We consider 15 rhenium-doped crystals. Their maximum atomic spin moment and change in volume per atom were calculated at the r2SCAN level with the unnamed plane-wave code and are listed in the table.

\begin{tabular}{lrrrr}
\hline
crystal & crystal structure & defect & max. spin moment of an atom (μB) & change in volume (\%) \\
\hline
CdAs2 & I4\_122 & Re-doped, cell of 24 atoms & 0.541 & -2.945 \\
SnS & Pnma & Re-doped, cell of 32 atoms & 0.698 & -1.679 \\
GeTe & R3m & Re-doped, cell of 54 atoms & 0.684 & -1.679 \\
Cu2ZnSnSe4 & I-4 & Re-doped, cell of 40 atoms & 0.598 & -1.284 \\
AuSn & NiAs type & Re-doped, cell of 32 atoms & 2.652 & -1.166 \\
SnS2 & Fd-3m & Re-doped, cell of 24 atoms & 1.826 & -1.068 \\
BaSi2 & Pnma & Re-doped, cell of 24 atoms & 0.731 & -0.983 \\
HfO2 & P4\_2/nmc & Re-doped, cell of 48 atoms & 0.582 & -0.909 \\
ZnTe & zinc blende & Re-doped, cell of 32 atoms & 0.604 & -0.155 \\
ZnS & wurtzite & Re-doped, cell of 48 atoms & 0.463 & 0.099 \\
Rb3Cr2Cl9 & P6\_3/mmc & Re-doped, cell of 28 atoms & 2.650 & 0.237 \\
Ni & fcc & Re-doped, cell of 27 atoms & 0.839 & 1.483 \\
MnCo2Ge & Heusler & Re-doped, cell of 32 atoms & 3.332 & 1.559 \\
Mn3Al10 & P6\_3/mmc & Re-doped, cell of 26 atoms & 2.257 & 1.727 \\
Si3N4 & P31c & Re-doped, cell of 28 atoms & 0.481 & 3.115 \\
\hline
\end{tabular}

Of all entries, Re-doped MnCo2Ge shows the largest maximum atomic spin moment and Re-doped ZnS the smallest, at 3.332 μB and 0.463 μB respectively. Sorting the crystals by change in volume per atom does not bring any clear order into their maximum atomic spin moments. Averaged over the 3 crystals that contain zinc, the maximum atomic spin moment is 0.555 μB. For the remaining crystals, the average is 1.439 μB.